The table below lists the density of states near the Fermi level, density and lattice parameter a of 7 crystals of space group Pm-3, all calculated with r2SCAN in GPAW 26.7.0.

```
crystal,DOS within 0.2 eV of the Fermi level (states/eV per atom),density (g/cm³),a (Å)
Ta6SiGe,0.995,14.61,5.13
Nb6GaPt,1.422,9.89,5.17
Nb6AlPb,1.339,8.99,5.27
Nb6InSn,1.436,8.80,5.30
Nb6CoCu,0.850,8.63,5.08
Nb6AlGa,1.356,7.86,5.17
V6SiAs,0.958,6.48,4.71
```

Looking down the columns, crystals with a larger lattice parameter a usually also show a higher density of states near the Fermi level. Compare Nb6AlPb with Nb6GaPt. Although Nb6AlPb has the larger lattice parameter a, 5.27 Å against 5.17 Å, its density of states near the Fermi level of 1.339 states/eV per atom is lower than that of Nb6GaPt, 1.422 states/eV per atom. The largest lattice parameter a in the table belongs to Nb6InSn (5.30 Å). The smallest belongs to V6SiAs (4.71 Å).